Calculated minimum direct gap and ionisation energy for films with (11-20) faces

We calculated the minimum direct gap and ionisation energy of 8 films with (11-20) faces with HSE06@PBE, using GPAW. The results are collected in the table. Structure relaxation had been done in advance, with PBEsol.

```
crystal           crystal structure                   film  minimum direct gap (eV)  ionisation energy (eV)
Y3Al3S2O7(11-20)                  –  8 Å, S at the surface                     4.53                     8.2
MgTe(11-20)                wurtzite                 16.0 Å                     3.39                     6.3
Zn2TeS(11-20)                  P3m1                  6.1 Å                     3.07                     6.2
NaInSe2(11-20)                 R-3m                  7.9 Å                     2.65                     6.0
CdPbS2(11-20)                  R-3m                  4.0 Å                     3.08                     5.7
Zn2AsI(11-20)                  P3m1                  8.3 Å                     2.42                     5.7
GaAlAs2(11-20)                  R3m                  8.0 Å                     2.13                     5.5
AlInTeC(11-20)                  R3m                  5.8 Å                     1.13                     5.1
```

The largest minimum direct gap in the table was found for Y3Al3S2O7(11-20), at 4.53 eV. The smallest minimum direct gap was that of AlInTeC(11-20), at 1.13 eV. There was a general trend in the table for the minimum direct gap to be larger when the ionisation energy was higher. An exception to this was found in NaInSe2(11-20) compared with CdPbS2(11-20): 6.0 eV against 5.7 eV for the ionisation energy, which is higher for NaInSe2(11-20), but 2.65 eV against 3.08 eV for the minimum direct gap, which is smaller for NaInSe2(11-20). For the 3 crystals that contain sulfur, the mean minimum direct gap came to 3.56 eV, compared with 2.34 eV for the others.